The table below lists the birefringence and minimum direct gap of 8 crystals of space group R-3m, calculated with PBE+D3(BJ) in VASP 6.6.1.

| crystal | birefringence, extraordinary less ordinary index | minimum direct gap (eV) |
|---|---|---|
| CaCl2 | -0.07 | 5.549 |
| MgCl2 | -0.07 | 5.587 |
| MgAl2Se2S2 | -0.08 | 2.316 |
| CdCl2 | -0.16 | 3.620 |
| CdBr2 | -0.17 | 2.911 |
| ZnCl2 | -0.19 | 4.298 |
| HfNCl | -0.36 | 2.526 |
| ZrNCl | -0.46 | 2.140 |

Crystals with a larger minimum direct gap generally have a higher birefringence as well, although the trend is not without exceptions. Compare ZnCl2 with MgAl2Se2S2: the former has the larger minimum direct gap, at 4.298 eV against 2.316 eV, but its birefringence of -0.19 is lower than the -0.08 of MgAl2Se2S2. Of the crystals listed, MgCl2 has the largest minimum direct gap (5.587 eV) and ZrNCl the smallest (2.140 eV).